### Overview of bulk modulus and formation energy for crystals of space group Pm

For 14 crystals of space group Pm we calculated the bulk modulus and formation energy with PET-OMAD-S in UPET, and the results are in the table below.

```
crystal      bulk modulus (GPa)  formation energy (eV/atom)
AlB5Sb3N3                  75.9                        0.16
Mg5Zn5Au2                  53.8                       −0.04
Al3In3Sb5As                47.2                       −0.11
Al3GaSb3P                  56.1                       −0.18
GaIn5As6                   54.0                       −0.21
AlGa3SbAs2P                62.9                       −0.28
Cd3Pt3Sn2                  91.8                       −0.29
Al5SbAsP3                  71.2                       −0.42
Al3GaAs2P2                 74.1                       −0.46
ZrTa3Si4                  173.9                       −0.65
Zn8TeSe3S4                 66.0                       −0.69
Sc2ZnSnN4                 137.7                       −0.90
Sc4Ga3PN8                 148.1                       −1.06
ZrHf3Ti2N6                245.0                       −1.93
```

There is a rough trend that the formation energy is lower where the bulk modulus is higher. The trend breaks for AlB5Sb3N3 and GaIn5As6. AlB5Sb3N3 has a bulk modulus of 75.9 GPa and GaIn5As6 one of 54.0 GPa, yet the formation energy is 0.16 eV/atom for AlB5Sb3N3 and −0.21 eV/atom for GaIn5As6, so higher for AlB5Sb3N3. Cd3Pt3Sn2 and Zn8TeSe3S4 also go against the trend: the bulk modulus of Cd3Pt3Sn2 is higher (91.8 GPa against 66.0 GPa), yet its formation energy is higher (−0.29 eV/atom against −0.69 eV/atom). Of all crystals in the table, AlB5Sb3N3 has the highest formation energy (0.16 eV/atom) and ZrHf3Ti2N6 the lowest formation energy (−1.93 eV/atom).